### Data set: maximum zone-centre phonon frequency without LO shift, minimum optical phonon frequency and density of crystals that contain vanadium

We calculate the maximum zone-centre phonon frequency without LO shift, minimum optical phonon frequency and density of 17 crystals that contain vanadium with PET-OMAD-S, running UPET 0.3.1, and collect the results in this table. The mean atomic mass column needs only the formula of each crystal, not a calculation.

```
crystal    structure  max. phonon at Γ, no LO shift (cm⁻¹)  min. optical phonon at Γ (cm⁻¹)  density (g/cm³)  mean atomic mass (u)
Ti3VCN          Imm2                                   720                            206.9            5.022                  36.8
Ta2VMoC4        R-3m                                   704                             82.5           11.307                  69.6
ZrVC2           R-3m                                   698                            187.2            6.515                  41.5
HfNbV2N4       P-6m2                                   697                             97.8            9.259                  53.7
V2WN3          P-62c                                   695                            195.5           10.122                  54.6
V6AsN2          P312                                   657                            -70.1            6.270                  45.4
ZrVCN            R3m                                   637                            176.1            6.744                  42.0
TiVW2S8         Cmm2                                   472                             64.1            5.602                  60.2
V2TlS2        I4/mmm                                   426                             41.2            6.635                  74.1
Zr2NbVSi4       Pmmm                                   406                           -114.5            5.751                  54.8
TaVSiGe         Pmmm                                   371                           -107.5            9.415                  83.2
VInHg2As4        I-4                                   324                             26.5            6.957                 108.3
V2Pd          P4/nmm                                   315                             91.3            8.527                  69.4
V3Sb           Pm-3n                                   276                            115.3            7.890                  68.6
NbVMo2         F-43m                                   274                            206.4            9.164                  83.9
NbV2WGe8        Pmmm                                   272                            110.2            8.930                  80.0
Nb7V            P2/m                                   198                             67.9            8.557                  87.7
```

Ti3VCN has the highest maximum zone-centre phonon frequency without LO shift in the table, at 720 cm⁻¹, and Nb7V has the lowest, at 198 cm⁻¹. Crystals with a higher mean atomic mass mostly have a lower maximum zone-centre phonon frequency without LO shift. The tendency does not hold for Ta2VMoC4 and ZrVCN. Although Ta2VMoC4 has a higher mean atomic mass (69.6 u, against 42.0 u for ZrVCN), its maximum zone-centre phonon frequency without LO shift of 704 cm⁻¹ is higher than the 637 cm⁻¹ of ZrVCN. With mean atomic masses of 69.6 u and 68.6 u, Ta2VMoC4 and V3Sb are almost alike in this respect. Their maximum zone-centre phonon frequencies without LO shift, 704 cm⁻¹ and 276 cm⁻¹, are not. When the phonon table shows a negative frequency, the calculation has found an imaginary mode, so the structure is not stable in its present form.